This table covers 12 films that contain boron and gives mean nearest-neighbour distance, work function and surface energy for each. The values come from PBE calculations run in the unnamed code.

\begin{tabular}{lrrrrr}
\hline
crystal & crystal structure & film & mean nearest-neighbour distance (Å) & work function (eV) & surface energy (J/m²) \\
\hline
B2Te5(100) & I4/m & 4.0 Å & 2.3864 & 5.20 & 0.27 \\
In2BSb2P(11-20) & P3m1 & 6.3 Å & 2.3562 & 4.13 & 0.24 \\
InB3Sb2P2(11-20) & R3m & 5.6 Å & 2.1206 & 4.98 & 0.67 \\
InBP2(11-20) & P3m1 & 5.5 Å & 2.0963 & 4.93 & 0.19 \\
BAs(110) & zinc blende & 5.1 Å & 2.0509 & 5.49 & 1.49 \\
ScNb2VB4(010) & Amm2 & 8.3 Å & 2.0450 & 3.78 & 3.13 \\
WB(110) & I4\_1/amd & 4.4 Å & 2.0430 & 4.65 & 2.40 \\
Ni2B(100) & I4/mcm & 7.5 Å & 2.0153 & 4.37 & 2.62 \\
TiFeB2(100) & Pmn2\_1 & 6.0 Å & 1.9620 & 4.29 & 3.00 \\
FeB(010) & Pnma & 7.4 Å & 1.9323 & 4.80 & 3.10 \\
LuRuB4(010) & Pbam & 5.7 Å & 1.9226 & 4.40 & 2.93 \\
LaB5C(110) & P4mm & 8.8 Å & 1.8157 & 4.66 & 1.99 \\
\hline
\end{tabular}

The largest mean nearest-neighbour distance belongs to B2Te5(100) (2.3864 Å), and the smallest mean nearest-neighbour distance to LaB5C(110) (1.8157 Å). Mean nearest-neighbour distance and surface energy run in opposite directions, as a rule. A larger mean nearest-neighbour distance mostly comes with a lower surface energy. ScNb2VB4(010) breaks the tendency. With 2.0450 Å, its mean nearest-neighbour distance is larger than the 1.8157 Å of LaB5C(110). Its surface energy of 3.13 J/m² is higher than the 1.99 J/m² of LaB5C(110). The mean nearest-neighbour distance of BAs(110) is 2.0509 Å, that of ScNb2VB4(010) is 2.0450 Å, nearly the same. The surface energy is 1.49 J/m² for BAs(110) but 3.13 J/m² for ScNb2VB4(010).